For this exercise we took 8 crystals that contain hydrogen and calculated their maximum zone-centre phonon frequency without LO shift, volume per atom and transverse speed of sound with PET-MAD-S 1.6, using UPET 0.3.1. The results are in the table. Unlike the other columns, the mean atomic mass needed no calculation. We worked it out from the formula.

```
crystal    structure  max. phonon at Γ, no LO shift (cm⁻¹)  volume per atom (Å³)  mean atomic mass (u)  transverse speed of sound (km/s)
CsAlH4          Pnma                                1803.7                  19.5                    27                             1.389
YGaAg2H8         I-4                                1839.0                  10.5                    32                             1.799
LaH2        fluorite                                 933.0                  15.2                    47                             2.657
Cs2RbBiH6      Fm-3m                                1223.2                  23.2                    57                             1.533
LuH2        fluorite                                1244.6                  10.3                    59                             3.046
Cs2CdPbH6      Fm-3m                                 939.6                  17.4                    59                             1.848
BaScGeH        P-6m2                                 828.7                  22.9                    64                             2.601
Cs3HBr2        P-6m2                                 524.3                  43.5                    93                             1.081
```

The transverse speed of sound was highest for LuH2 at 3.046 km/s and lowest for Cs3HBr2 at 1.081 km/s. As a rule, a larger volume per atom went along with a lower transverse speed of sound in this table. The rule was a tendency, and it had exceptions. Not all crystals followed this. Compared with YGaAg2H8, BaScGeH had a larger volume per atom, 22.9 Å³ against 10.5 Å³, and still a higher transverse speed of sound, 2.601 km/s against 1.799 km/s. Two crystals with nearly equal volume per atom were Cs2RbBiH6 and BaScGeH (23.2 Å³ and 22.9 Å³). Even so, the transverse speed of sound of Cs2RbBiH6 was 1.533 km/s and that of BaScGeH was 2.601 km/s. The 4 crystals that contain caesium had a mean transverse speed of sound of 1.463 km/s. For the other crystals the mean was 2.526 km/s. These results did not show whether each of the crystals can be made in practice, and some of them exist only on paper.